For 14 crystals that contain scandium I calculated the density, bulk modulus and Debye temperature with MACE-MPA-0, using MACE, and the following table sets out the results.

\begin{tabular}{lrrrr}
\hline
crystal & structure & density (g/cm³) & bulk modulus (GPa) & elastic Debye temperature (K) \\
\hline
ScAl3N4 & Pm-3m & 4.00 & 222.0 & 956.4 \\
ScPO4 & Cmmm & 3.99 & 207.4 & 863.7 \\
ScAl2CNO & R-3m & 3.46 & 184.4 & 860.3 \\
Sc8GaInN10 & P-1 & 4.97 & 189.3 & 747.7 \\
ScAl2InN4 & P2/m & 5.40 & 211.7 & 736.5 \\
ScGaB2N4 & Amm2 & 4.38 & 224.0 & 599.8 \\
ScAlIn2N4 & P2/m & 6.44 & 190.8 & 595.9 \\
Y2ScAlO6 & R-3 & 4.91 & 143.1 & 571.0 \\
NaLiSc2Hf4O12 & Pm & 7.15 & 150.6 & 512.4 \\
ScCuSn2O6 & R3 & 5.87 & 131.2 & 443.5 \\
ScNiSb & half-Heusler & 6.57 & 119.5 & 394.9 \\
Sc2GaCo & P4/mmm & 5.34 & 87.7 & 382.6 \\
ScIn3Cu4O8 & C2/m & 5.69 & 113.3 & 337.4 \\
Sc3TlB & Pm-3m & 5.72 & 61.1 & 329.0 \\
\hline
\end{tabular}

On the whole, crystals with a higher Debye temperature have a lower density, though the rule is not strict. Compare ScAlIn2N4 and Sc2GaCo. The Debye temperature is 595.9 K for ScAlIn2N4 and 382.6 K for Sc2GaCo, the density 6.44 g/cm³ and 5.34 g/cm³. Here the crystal with the higher Debye temperature has the higher density, contrary to the trend. The Debye temperature hardly separates ScGaB2N4 from ScAlIn2N4, at 599.8 K and 595.9 K, while the density does, at 4.38 g/cm³ and 6.44 g/cm³. Of the crystals in the table, NaLiSc2Hf4O12 has the highest density (7.15 g/cm³) and ScAl2CNO the lowest (3.46 g/cm³).